### Minimum direct gap and electron affinity in a set of films that contain nitrogen

This table presents the minimum direct gap and electron affinity of 9 films that contain nitrogen. The values were computed with revTPSS using VASP 6.6.1. The underlying structures are those obtained from an earlier relaxation with PBE.

\begin{tabular}{lrrrr}
\hline
crystal & crystal structure & film & minimum direct gap (eV) & electron affinity (eV) \\
\hline
BN(110) & zinc blende & 7.7 Å & 3.175 & 4.1 \\
YSc4N5(010) & Immm & 4.6 Å & 0.526 & 2.6 \\
ScGaN2(010) & Pmmn & 9.0 Å & 1.882 & 2.5 \\
Al3In2N5(11-20) & – & 8 Å, In at the surface & 1.094 & 3.9 \\
LiNO2(110) & Imm2 & 13.9 Å & 2.349 & 4.0 \\
Al3As2N(100) & I-4m2 & 7.5 Å & 0.576 & 4.2 \\
Li2SnN2(10-11) & P-3m1 & 10.1 Å & 1.454 & 2.6 \\
Sc2GaN3(10-10) & P-3m1 & 5.5 Å & 2.227 & 3.2 \\
YSc2In2N5(110) & I4mm & 4.7 Å & 0.259 & 3.4 \\
\hline
\end{tabular}

The values of the minimum direct gap and the electron affinity vary independently of each other in this table, as far as can be seen. The extremes of the minimum direct gap in this set are BN(110), at 3.175 eV, and YSc2In2N5(110), at 0.259 eV, the former being the largest and the latter the smallest.